**Results: change in volume per atom and distance to the site's neighbours of zirconium-doped crystals**

This section reports the change in volume per atom and distance to the site's neighbours of 11 zirconium-doped crystals. The values were calculated with the unnamed plane-wave code, using r2SCAN.

```
crystal,crystal structure,defect,change in volume (%),mean distance to neighbours (Å)
SrTiO3,I4/mcm,"Zr-doped, cell of 40 atoms",-1.4,2.594
PbSe,rock salt,"Zr-doped, cell of 32 atoms",-1.1,2.764
Th3Na,Cu3Au type,"Zr-doped, cell of 32 atoms",-0.4,3.483
SrHfO3,Pnma,"Zr-doped, cell of 40 atoms",0.2,2.096
HfNi2,cubic Laves,"Zr-doped, cell of 24 atoms",0.3,2.887
SrHfTiPbO6,Pmm2,"Zr-doped, cell of 40 atoms",0.4,2.087
Ag,fcc,"Zr-doped, cell of 27 atoms",1.2,2.926
MgTa2O6,P4_2/mnm,"Zr-doped, cell of 36 atoms",1.4,2.084
MoP,WC type,"Zr-doped, cell of 36 atoms",1.4,2.536
TiAl2,I4_1/amd,"Zr-doped, cell of 24 atoms",1.9,2.871
TiS2,I4_1/amd,"Zr-doped, cell of 24 atoms",2.6,2.546
```

Of the crystals listed, Zr-doped Th3Na has the largest distance to the site's neighbours, 3.483 Å, and Zr-doped MgTa2O6 has the smallest distance to the site's neighbours, 2.084 Å. When the change in volume per atom is compared with the distance to the site's neighbours across the table, no systematic trend emerges.